**Table of maximum zone-centre phonon frequency without LO shift, formation energy and Poisson's ratio for crystals of space group Pm**

For 8 crystals of space group Pm we calculated the maximum zone-centre phonon frequency without LO shift, formation energy and Poisson's ratio with PET-OMat-S, using UPET, and the results are collected in the following table.

```
crystal      max. phonon at Γ, no LO shift (cm⁻¹)  formation energy (eV/atom)  Poisson's ratio
Hf3Ti2CrN6                                    586                     -1.5480             0.26
Ta3CrCN3                                      712                     -0.8486             0.24
CoNi4Pt3Si8                                   457                     -0.5441             0.33
Cd4Te2SeS                                     242                     -0.5180             0.35
VCoPt2Si4                                     413                     -0.4977             0.33
ZrV3Si4                                       457                     -0.4864             0.27
NiPtIr2Ge4                                    263                     -0.3707             0.31
Bi3Sb                                         129                      0.0017             0.36
```

As a rule of thumb for this table, the maximum zone-centre phonon frequency without LO shift is lower in crystals whose Poisson's ratio is higher. The tendency does not hold everywhere. Compare CoNi4Pt3Si8 and NiPtIr2Ge4: the Poisson's ratio is 0.33 for CoNi4Pt3Si8 and 0.31 for NiPtIr2Ge4, while the maximum zone-centre phonon frequency without LO shift is 457 cm⁻¹ for CoNi4Pt3Si8 and 263 cm⁻¹ for NiPtIr2Ge4, so the maximum zone-centre phonon frequency without LO shift of CoNi4Pt3Si8 is higher. Ta3CrCN3 has the highest maximum zone-centre phonon frequency without LO shift here, 712 cm⁻¹, while Bi3Sb has the lowest maximum zone-centre phonon frequency without LO shift, 129 cm⁻¹.